### Results for point defects in crystals that contain oxygen: gap between filled and empty levels and maximum atomic spin moment

You'll find 7 point defects in crystals that contain oxygen listed below together with their gap between filled and empty levels and maximum atomic spin moment, each calculated with HSE06 using VASP. For the geometries, I used structures that had been relaxed with r2SCAN beforehand.

```
crystal   crystal structure                        defect  gap between filled and empty levels (eV)  max. spin moment of an atom (μB)
BaAl2O4              P6_322    Zn-doped, cell of 42 atoms                                      0.00                             0.187
LiNbO3                  R3c  Li vacancy, cell of 39 atoms                                      0.25                             0.203
ScTaO4                 P2/c    Hf-doped, cell of 24 atoms                                      0.00                             0.276
Al2O3                  R-3c    Li-doped, cell of 40 atoms                                      0.30                             0.352
Sc2Si2O7               C2/m  Sc vacancy, cell of 32 atoms                                      0.79                             0.620
Mg5ZnO6                C2/m                        20% Cu                                      2.57                             0.739
WO3                  P4/nmm                        25% Fe                                      0.51                             1.883
```

If you compare two crystals, the one with the larger gap between filled and empty levels usually has the larger maximum atomic spin moment as well. Take the Li vacancy in LiNbO3 and Hf-doped ScTaO4, which do not fit: the gap between filled and empty levels of the Li vacancy in LiNbO3 is larger (0.25 eV, against 0.00 eV for Hf-doped ScTaO4), whilst its maximum atomic spin moment is smaller (0.203 μB, against 0.276 μB).